Calculated maximum zone-centre phonon frequency without LO shift and bulk modulus of crystals that contain gallium

I used SevenNet with SevenNet-0 to calculate the maximum zone-centre phonon frequency without LO shift and bulk modulus of 13 crystals that contain gallium, and the table lists the results.

| crystal | max. phonon at Γ, no LO shift (cm⁻¹) | bulk modulus (GPa) |
|---|---|---|
| Na2AlGaO4 (Pc) | 783.5 | 75 |
| Lu2AlGaO6 (Cm) | 760.6 | 120 |
| ScAlGa2O6 (Cm) | 718.1 | 155 |
| Y2GaInO6 (P-6m2) | 665.9 | 150 |
| GdGaO3 (C2/m) | 639.5 | 137 |
| Sc3Ga2N5 (C2/m) | 608.0 | 208 |
| Al4GaB3As8 (Cm) | 543.5 | 76 |
| AlGa2AsP2 (Cm) | 387.4 | 75 |
| Ga7As2P3N2 (Cm) | 367.0 | 67 |
| Ga5SbP4 (I-4m2) | 321.6 | 66 |
| GaIn2As2P (Imm2) | 299.5 | 52 |
| AlGaSbAs (P3m1) | 276.0 | 51 |
| GaInSe3 (P6_3/mmc) | 237.4 | 54 |

- As a tendency, the bulk modulus and the maximum zone-centre phonon frequency without LO shift rise together: the crystals whose bulk modulus is higher are mostly those whose maximum zone-centre phonon frequency without LO shift is higher.
- Compared with Na2AlGaO4, Sc3Ga2N5 has a higher bulk modulus, 208 GPa against 75 GPa. Its maximum zone-centre phonon frequency without LO shift, however, is lower: 608.0 cm⁻¹ for Sc3Ga2N5 and 783.5 cm⁻¹ for Na2AlGaO4.
- Averaged over the 5 crystals that contain oxygen, the maximum zone-centre phonon frequency without LO shift is 713.5 cm⁻¹. For the rest of the table, the mean is 380.1 cm⁻¹.
- At 783.5 cm⁻¹, the maximum zone-centre phonon frequency without LO shift of Na2AlGaO4 is the highest in the set. The lowest maximum zone-centre phonon frequency without LO shift belongs to GaInSe3, with 237.4 cm⁻¹.
- The bulk modulus does not separate Na2AlGaO4 and Al4GaB3As8 (75 GPa against 76 GPa), but the maximum zone-centre phonon frequency without LO shift does, at 783.5 cm⁻¹ and 543.5 cm⁻¹.